The table lists the density of states near the Fermi level and Fermi velocity of 20 crystals of three elements, calculated with LDA in FLEUR. Structural relaxation was performed with PBEsol before the property calculations. Mean atomic masses are derived from the formulae and do not result from the calculations.

| crystal | structure | DOS within 0.2 eV of the Fermi level (states/eV per atom) | mean Fermi velocity (×10⁵ m/s) | mean atomic mass (u) |
|---|---|---|---|---|
| Lu2BiAs | R-3m | 0.19 | 6.953 | 158 |
| LaNbC2 | P4/mmm | 0.23 | 4.444 | 64 |
| AlWN2 | P-3m1 | 0.23 | 7.332 | 60 |
| Cu2AgPd | P4/mmm | 0.29 | 8.277 | 85 |
| HfTaC2 | P-3m1 | 0.30 | 5.825 | 96 |
| LiAl2Ir | Heusler | 0.39 | 7.814 | 63 |
| CuPd2Sn | P4/mmm | 0.39 | 6.797 | 99 |
| HfVN2 | P-6m2 | 0.43 | 3.336 | 64 |
| In2TeS | R-3m | 0.48 | 7.470 | 97 |
| ZnCdTe2 | P4/mmm | 0.49 | 5.505 | 108 |
| VCu2Ge | P4/mmm | 0.54 | 3.223 | 63 |
| MnRh2Si | Heusler | 0.55 | 3.465 | 72 |
| TaMoC2 | P-3m1 | 0.57 | 3.908 | 75 |
| GaTlTe2 | P4/mmm | 0.57 | 5.067 | 132 |
| CoNiTe2 | P-3m1 | 0.74 | 3.532 | 93 |
| Ti2AlCu | P4/mmm | 0.85 | 2.779 | 47 |
| TiCuW2 | R3m | 1.06 | 2.942 | 120 |
| Ti2AlPt | I4/mmm | 1.19 | 3.338 | 79 |
| MnFeNi | P3m1 | 1.27 | 2.823 | 56 |
| AgPt2Ir | C2/m | 1.36 | 2.754 | 173 |

Crystals with a higher Fermi velocity tend to have a lower density of states near the Fermi level. Compared with LaNbC2, In2TeS has a higher Fermi velocity (7.470 ×10⁵ m/s against 4.444 ×10⁵ m/s), while its density of states near the Fermi level is higher (0.48 states/eV per atom against 0.23 states/eV per atom). Crystals that contain titanium (3 in total) show a mean Fermi velocity of 3.020 ×10⁵ m/s, compared with 5.207 ×10⁵ m/s for the others.